The values in the table come from r2SCAN calculations in the unnamed code and give the defect formation energy and gap between filled and empty levels of 17 point defects in crystals that contain oxygen.

| crystal | crystal structure | defect | defect formation energy (eV) | gap between filled and empty levels (eV) |
|---|---|---|---|---|
| BaSc2Se4O12 | P-1 | O interstitial, cell of 39 atoms | -0.038 | 4.3 |
| Si3GeO8 | Cmmm | O vacancy (site 3 of 3), cell of 47 atoms | 6.795 | 3.6 |
| MgZnO2 | R-3m | Mg-on-Zn antisite, cell of 52 atoms | -2.901 | 3.5 |
| LaGaO3 | Imma | Ga-on-La antisite, cell of 30 atoms | 6.656 | 3.1 |
| Ba2ZrSnO6 | Fm-3m | O vacancy, cell of 39 atoms | 5.102 | 2.9 |
| Li2PNO2 | Cmc2_1 | N vacancy, cell of 47 atoms | 4.335 | 1.1 |
| LaYGeO5 | Pc | Ge vacancy (site 1 of 2), cell of 31 atoms | 9.638 | 0.9 |
| TaAlO4 | Pbcn | O vacancy (next to 1 Al and 2 Ta), cell of 47 atoms | 6.984 | 0.8 |
| Cd3Cu2Sn3O8 | C2 | O vacancy (next to 1 Cu and 1 Sn), cell of 31 atoms | 3.313 | 0.6 |
| AlGaO3 | R3c | Al vacancy, cell of 39 atoms | 12.984 | 0.2 |
| Na6S5O | P31m | Na vacancy (11-fold site), cell of 35 atoms | 2.427 | 0.0 |
| Mg3ZnO4 | Cmmm | Zn vacancy, cell of 31 atoms | 5.865 | 0.0 |
| CaTiO3 | cubic perovskite | Ca vacancy, cell of 39 atoms | 8.908 | 0.0 |
| Na7Al3O8 | P-1 | Na vacancy (site 7 of 7), cell of 35 atoms | 3.724 | 0.0 |
| Mg2ZnCdO4 | Cm | Zn vacancy, cell of 31 atoms | 6.270 | 0.0 |
| CsKTl2O2 | P-1 | Cs interstitial, cell of 37 atoms | 1.634 | 0.0 |
| NaLaZr2O6 | Imm2 | La-on-Na antisite, cell of 40 atoms | -0.225 | 0.0 |

The mean gap between filled and empty levels is 0.0 eV among the 3 crystals that contain sodium and 1.5 eV among the others. In this table, the gap between filled and empty levels does not follow the defect formation energy in any clear way.

Each defect is neutral, and its energy counts the atoms it adds or removes against the pure elements.